We consider 10 crystals that contain oxygen. Their band gaps, given in the table, are results of WC calculations carried out in FLEUR. All structures entered the calculations in the form obtained from an earlier relaxation with PBEsol. The mean atomic mass requires no calculation of the kind described above, since it is fixed by the formula.

```
crystal            band gap (eV)  mean atomic mass (u)
Li2ZnO2 (P-3m1)              3.1                  22.3
Gd2SeO2 (P-3m1)              1.3                  85.1
WO2 (P4_2/mnm)               0.0                  71.9
Li8WO6 (R-3)                 0.0                  22.4
Ti2GeSnO6 (Fm-3m)            1.3                  38.3
SiSn3O8 (Immm)               1.4                  42.7
TiCuO2 (R-3m)                0.0                  35.9
CrO2 (fluorite)              0.7                  28.0
BaZr2PbO6 (Pmm2)             3.4                  62.3
FeAgO2 (R-3m)                0.0                  48.9
```

No consistent connection between the mean atomic mass and the band gap can be discerned in these data.